### A table of maximum gap near the Fermi level, change in volume per atom and distance to the site's neighbours for point defects in crystals that contain calcium

Here we have 13 point defects in crystals that contain calcium, and for each one the table lists the maximum gap near the Fermi level, change in volume per atom and distance to the site's neighbours, all calculated with PBEsol in the unnamed plane-wave code.

```
crystal	crystal structure	defect	max. gap near the Fermi level (eV)	change in volume (%)	mean distance to neighbours (Å)
CaZn3O4	R3m	25% F	0.52	7.32	2.1664
BaSrCa2Sb2O	I4mm	N-doped, cell of 35 atoms	0.53	0.22	2.4182
CaFeP2O7	P-1	As-doped, cell of 44 atoms	0.57	1.18	1.7010
CaHgSO	P6_3mc	12.5% F, +1.6% biaxial strain in the (0001) plane	0.69	1.27	2.5578
CaZnO2	P3m1	Cu-doped, cell of 48 atoms	0.82	-1.72	2.0330
CaO2	C2/c	12.5% Y	1.49	0.22	2.3446
Ca2Nb2O7	Fd-3m	Bi-doped, cell of 44 atoms	1.76	0.54	2.2753
Ca2Sn3O8	C2/m	Ta-doped, cell of 26 atoms	2.41	0.71	2.0104
CaTa4O11	P6_322	S-doped, cell of 32 atoms	2.48	1.76	2.4378
CaTiO3	Pnma	12.5% Ta	2.61	1.33	1.9734
BaCaW2O8	I-4	Y-doped, cell of 48 atoms	3.73	-1.23	2.4107
CaWO4	I4_1/a	25% Ba	4.21	7.02	2.6257
CaF2	fluorite	7.69% Nb	6.22	-0.92	2.2999
```

If we look down the distance to the site's neighbours column, CaWO4 with 25% Ba has the largest distance to the site's neighbours, 2.6257 Å, while As-doped CaFeP2O7 has the smallest distance to the site's neighbours, 1.7010 Å. Sorting these crystals by distance to the site's neighbours tells us nothing clear about their maximum gap near the Fermi level. A pair worth pointing out is N-doped BaSrCa2Sb2O and Y-doped BaCaW2O8, whose distance to the site's neighbours is nearly equal at 2.4182 Å and 2.4107 Å while their maximum gap near the Fermi level clearly isn't, at 0.53 eV and 3.73 eV.